For 7 crystals of space group R3m that contain arsenic we have calculated the minimum direct gaps with r2SCAN, using VASP, and the results are collected in the following table. The geometries entering these calculations come from a prior relaxation with PBEsol. We should add that the mean atomic mass does not come from the calculations, since it is fixed by the chemical formula alone.

\begin{tabular}{lrr}
\hline
crystal & mean atomic mass (u) & minimum direct gap (eV) \\
\hline
Ga5AsP4 & 54.7 & 1.7 \\
AlInAs2 & 72.9 & 1.0 \\
InBAsP & 57.9 & 0.4 \\
In5AsP4 & 77.3 & 0.8 \\
AlIn4As5 & 86.1 & 0.5 \\
Al5AsP4 & 33.4 & 2.7 \\
Al3InAs2P2 & 50.9 & 2.3 \\
\hline
\end{tabular}

In most cases, a crystal with a larger minimum direct gap has a lower mean atomic mass, though this should be read as a tendency rather than a strict rule. Looking closely, In5AsP4 and InBAsP do not fit the pattern. The minimum direct gap is 0.8 eV for In5AsP4 and 0.4 eV for InBAsP, while the mean atomic mass is 77.3 u for In5AsP4 and 57.9 u for InBAsP, so the mean atomic mass of In5AsP4 is higher.